# Change in volume per atom, substitution energy and distance to the site's neighbours, point defects in crystals that contain aluminium

Table lists 6 point defects in crystals that contain aluminium with change in volume per atom, substitution energy and distance to the site's neighbours, calculated with PBE+D3(BJ) in VASP 6.6.1.

<table>
<tr><th>crystal</th><th>crystal structure</th><th>defect</th><th>change in volume (%)</th><th>substitution energy (eV)</th><th>mean distance to neighbours (Å)</th></tr>
<tr><td>Al2SeS</td><td>P-6m2</td><td>Sn-doped, cell of 32 atoms</td><td>0.511</td><td>1.7</td><td>2.58</td></tr>
<tr><td>Al4TeSeS2</td><td>P3m1</td><td>P-doped, cell of 32 atoms</td><td>-0.911</td><td>1.9</td><td>2.34</td></tr>
<tr><td>Al2Cu</td><td>I4/mmm</td><td>Ag-doped, cell of 27 atoms</td><td>1.821</td><td>0.5</td><td>2.71</td></tr>
<tr><td>Al2PN</td><td>R3m</td><td>In-doped, cell of 28 atoms</td><td>1.975</td><td>2.2</td><td>2.20</td></tr>
<tr><td>AlBPN</td><td>P-6m2</td><td>Sn-doped, cell of 36 atoms</td><td>0.536</td><td>2.5</td><td>2.00</td></tr>
<tr><td>Al3AsP2</td><td>P3m1</td><td>Sb-doped, cell of 48 atoms</td><td>1.552</td><td>1.4</td><td>2.57</td></tr>
</table>

Where the substitution energy is higher, the distance to the site's neighbours is mostly smaller. Sn-doped Al2SeS and Sb-doped Al3AsP2 go against the trend. Substitution energy: 1.7 eV and 1.4 eV. Distance to the site's neighbours: 2.58 Å and 2.57 Å, so the distance to the site's neighbours of Sn-doped Al2SeS is larger. Ag-doped Al2Cu has the largest distance to the site's neighbours in the table, 2.71 Å. Sn-doped AlBPN has the smallest, 2.00 Å. The 3 crystals that contain phosphorus average 2.26 Å in distance to the site's neighbours. The others average 2.54 Å.

Energies are for neutral defects, with atoms taken from or returned to the pure elements.